Elastic constant C12, Poisson's ratio, elastic constant C13 and formation energy for crystals that contain scandium

Below you will find 6 crystals that contain scandium, each with its elastic constant C12, Poisson's ratio, elastic constant C13 and formation energy. These numbers were calculated, not measured: the method is r2SCAN, and the program is the unnamed code.

| crystal | structure | C12 (GPa) | Poisson's ratio | C13 (GPa) | formation energy (eV/atom) |
|---|---|---|---|---|---|
| ScAl2InN4 | P3m1 | 113.0 | 0.322 | 116 | −1.20 |
| ScAl3Ga2N6 | P3m1 | 124.3 | 0.290 | 107 | −1.30 |
| YScInN3 | P3m1 | 111.8 | 0.254 | 93 | −1.33 |
| ScAgS2 | P3m1 | 47.4 | 0.373 | 56 | −1.45 |
| ScGaCu2O4 | P-3m1 | 85.0 | 0.347 | 107 | −2.02 |
| Sc2InCuO4 | P-6m2 | 68.1 | 0.315 | 81 | −2.66 |

The highest formation energy belongs to ScAl2InN4 (−1.20 eV/atom), and the lowest to Sc2InCuO4 (−2.66 eV/atom). As a general tendency, the elastic constant C12 is higher where the formation energy is higher. ScAl2InN4 and ScAl3Ga2N6 go against this. With −1.20 eV/atom, ScAl2InN4 has the higher formation energy (for ScAl3Ga2N6 it is −1.30 eV/atom), but the elastic constant C12 of ScAl2InN4, 113.0 GPa, is lower than that of ScAl3Ga2N6, 124.3 GPa. The 3 crystals that contain nitrogen have a mean formation energy of −1.28 eV/atom. For the others, the mean is −2.04 eV/atom.

A word of caution: whether all of these crystals can be made is not something these calculations can show. Some of them are only on paper.